Calculations with r2SCAN in VASP provided the formation energy and melting point of 8 crystals with the antifluorite structure, which are listed in the table below. Melting was simulated with a machine-learned potential, and the result corrected to r2SCAN.

| crystal | formation energy (eV/atom) | melting point (K) |
|---|---|---|
| Mg2Pb | −0.18 | 879.5 |
| Mg2Si | −0.20 | 1410.6 |
| Mg2Ge | −0.35 | 1457.4 |
| Al2Au | −0.49 | 1416.9 |
| Ca2Si | −0.54 | 1461.3 |
| Ca2Pb | −0.70 | 1320.4 |
| Al2Pt | −0.98 | 1809.5 |
| Li2O | −2.04 | 1583.1 |

Of all entries, Mg2Pb shows the highest formation energy and Li2O the lowest, with values of −0.18 eV/atom and −2.04 eV/atom. Crystals with a higher melting point tend to have a lower formation energy. The comparison of Mg2Ge with Ca2Pb departs from the trend: the melting point is 1457.4 K for Mg2Ge and 1320.4 K for Ca2Pb, but the formation energy is −0.35 eV/atom and −0.70 eV/atom, so Mg2Ge has the higher value. The 3 crystals that contain magnesium have a mean formation energy of −0.24 eV/atom, while the others average −0.95 eV/atom.